## Calculated mean nearest-neighbour distance, refractive index and formation energy for crystals that contain vanadium

This table gives computed mean nearest-neighbour distance, refractive index and formation energy for 13 crystals that contain vanadium. The calculations used PBE as implemented in VASP. Unlike the other columns, the mean atomic mass comes from the formula.

\begin{tabular}{lrrrr}
\hline
crystal & mean atomic mass (u) & mean nearest-neighbour distance (Å) & long-wavelength refractive index & formation energy (eV/atom) \\
\hline
VCu3SeS3 (R3m) & 52.09 & 2.265 & 2.71 & -0.5862 \\
VCu3S4 (P-43m) & 46.23 & 2.252 & 2.66 & -0.6146 \\
NbVO5 (Pmn2\_1) & 31.98 & 1.773 & 2.32 & -2.4798 \\
NbVO5 (Pmc2\_1) & 31.98 & 1.784 & 2.31 & -2.4543 \\
TaNbV2O10 (Pm) & 38.27 & 1.788 & 2.31 & -2.5166 \\
TaVO5 (Pmc2\_1) & 44.56 & 1.791 & 2.30 & -2.5045 \\
LuYV2O8 (I-4) & 41.15 & 1.839 & 2.24 & -3.0206 \\
YVO4 (I4\_1/a) & 33.97 & 1.843 & 2.23 & -3.0207 \\
CaV2O6 (C2/m) & 26.44 & 1.791 & 1.94 & -2.6413 \\
LiMgVO4 (Cmcm) & 20.88 & 1.809 & 1.89 & -2.5508 \\
NaLiMg2V2O8 (Amm2) & 22.03 & 1.825 & 1.86 & -2.4935 \\
NaMgVO4 (Cmcm) & 23.18 & 1.840 & 1.84 & -2.4675 \\
Li3VO4 (Pmn2\_1) & 16.97 & 1.821 & 1.78 & -2.4104 \\
\hline
\end{tabular}

- In most cases, the crystals with a higher refractive index also have a higher mean atomic mass.
- The trend does not hold for NbVO5 (Pmn2_1) and LuYV2O8. NbVO5 (Pmn2_1) has a refractive index of 2.32, which is higher than the 2.24 of LuYV2O8. Its mean atomic mass of 31.98 u is still lower than the 41.15 u of LuYV2O8.
- At 2.71, VCu3SeS3 shows the highest refractive index of the set. Li3VO4 shows the lowest, with 1.78.
- The 3 crystals that contain lithium have a mean refractive index of 1.84. The remaining crystals average 2.29.